Films that contain aluminium: calculated minimum direct gap and ionisation energy

We have now completed HSE06@PBE calculations in GPAW for 15 films that contain aluminium, and the table below gives the resulting minimum direct gap and ionisation energy for each of them. All calculations start from structures that had previously been relaxed with PBEsol.

```
crystal,crystal structure,film,minimum direct gap (eV),ionisation energy (eV)
Al3SbAsP(010),Cm,6.1 Å,0.925,5.663
AlGaInSb3(100),Imm2,11.1 Å,1.134,4.838
Al2GaAs3(010),Imm2,6.0 Å,1.370,5.535
Al2SbAs(110),–,"9 Å, As at the surface",1.571,5.316
Al4GaP5(100),I-4,8.6 Å,1.623,5.953
AlGaS3(100),C2/m,22.7 Å,1.854,6.853
AlGa2As3(010),Imm2,12.1 Å,1.980,5.470
AlInAsP(11-20),R3m,8.2 Å,2.243,5.734
AlIn3P4(11-20),P3m1,10.2 Å,2.250,5.776
GaAlN2(110),P4/mmm,6.2 Å,2.447,5.025
Al2GaP3(010),Imm2,11.6 Å,2.517,6.016
Al2InP3(100),I-4m2,4.0 Å,2.828,6.087
GaAlP2(11-20),R3m,3.9 Å,2.972,6.280
AlInO3(10-10),P6_3/mmc,8.5 Å,3.160,6.994
AlGaO3(0001),R-3,17.7 Å,5.601,7.938
```

Of all the entries, AlGaO3(0001) shows the largest minimum direct gap, namely 5.601 eV, and Al3SbAsP(010) the smallest, namely 0.925 eV. On the whole, crystals with a larger minimum direct gap also tend to have a higher ionisation energy, although the trend is not without exceptions.

The comparison between GaAlN2(110) and Al4GaP5(100) runs the other way. Although the minimum direct gap of GaAlN2(110) is larger, at 2.447 eV against 1.623 eV, its ionisation energy is lower, at 5.025 eV against 5.953 eV. With a minimum direct gap of 1.571 eV against 0.925 eV for Al3SbAsP(010), Al2SbAs(110) too has the larger minimum direct gap of its pair, and yet its ionisation energy, at 5.316 eV, is lower than the 5.663 eV found for Al3SbAsP(010). Taking the mean minimum direct gap separately, we obtain 1.210 eV for the 3 crystals that contain antimony and 2.570 eV for all others.